Crystals that contain oxygen: maximum atomic spin moment and band gap

For 8 crystals that contain oxygen, the maximum atomic spin moment and band gap were calculated with HSEsol, using VASP, and the results are collected in the following table. The geometries were not optimised in this step, having previously been relaxed with PBEsol. Calculations such as these do not indicate whether all of the crystals can be made. Certain of them exist solely on paper.

| crystal | structure | max. spin moment of an atom (μB) | band gap (eV) |
|---|---|---|---|
| HfTi2WO8 | Cmm2 | 1.037 | 0.00 |
| SrCr7O12 | Im-3 | 2.910 | 0.00 |
| Eu3SO2 | P-3m1 | 6.708 | 0.00 |
| Ba2FeMoO6 | Fm-3m | 3.996 | 0.00 |
| BaSrMn2O6 | P6_3/mmc | 2.931 | 2.40 |
| NiMoPb2O6 | Fm-3m | 1.715 | 2.65 |
| NdBrO | P4/nmm | 2.842 | 4.13 |
| GdLuO3 | P3m1 | 6.848 | 5.72 |

In these data, knowledge of the maximum atomic spin moment gives little indication of the band gap. With a maximum atomic spin moment of 2.910 μB, SrCr7O12 closely matches BaSrMn2O6 (2.931 μB), but the band gap of SrCr7O12, 0.00 eV, is clearly distinct from the 2.40 eV of BaSrMn2O6.